### Formation energy and net spin moment per atom across crystals of space group Cm

Here we collect 9 crystals of space group Cm. For each, the formation energy and net spin moment per atom were calculated with PBE+U, using VASP 6.6.1.

| crystal | formation energy (eV/atom) | net moment per atom (μB) |
|---|---|---|
| LiMn3Co2O8 | -1.834 | 0.7 |
| Co5B3O9F | -2.012 | 0.2 |
| V4CuO11 | -2.093 | 0.1 |
| Cr8Cd3NiO16 | -2.109 | 0.1 |
| Cr5AlFe6O16 | -2.137 | 0.0 |
| Mn4CrB3O10 | -2.405 | 0.2 |
| NaTa4Fe5O18 | -2.455 | 0.2 |
| RbCr3P5O19 | -2.476 | 0.2 |
| Rb3Ti7FeO17 | -3.137 | 0.2 |

For the formation energy, the two extremes are LiMn3Co2O8, at -1.834 eV/atom, and Rb3Ti7FeO17, at -3.137 eV/atom. If we compare the formation energy with the net spin moment per atom, no consistent pattern appears for these crystals. For the 3 crystals that contain iron, the mean formation energy comes to -2.576 eV/atom. The remaining crystals average -2.155 eV/atom.